**Computed band gaps for crystals that contain oxygen**

In a series of VASP 6.6.1 calculations with LDA, the band gaps were determined for 7 crystals that contain oxygen, and the table summarizes the outcome. All calculations start from crystal structures that had been relaxed beforehand with r2SCAN. The mean atomic mass listed for each crystal follows from its formula alone and does not come from the calculations.

| crystal | structure | band gap (eV) | mean atomic mass (u) |
|---|---|---|---|
| Hf3SiO8 | Immm | 2.55 | 57.63 |
| HfSnO4 | Cmmm | 2.27 | 60.20 |
| ZnSn2O3 | C2/m | 1.27 | 58.47 |
| In2O3 | R-3c | 1.12 | 55.53 |
| LaCuO3 | R-3c | 0.00 | 50.09 |
| Sr2CuWO6 | I4/m | 0.00 | 51.86 |
| ZrTiV2O8 | P1 | 0.00 | 30.75 |

A general tendency emerges from the data, in that a higher mean atomic mass is usually found in crystals with a larger band gap. One pair that departs from this trend is Hf3SiO8 and HfSnO4. Although the band gap of Hf3SiO8 is larger (2.55 eV compared with 2.27 eV), its mean atomic mass of 57.63 u is lower than the 60.20 u found for HfSnO4.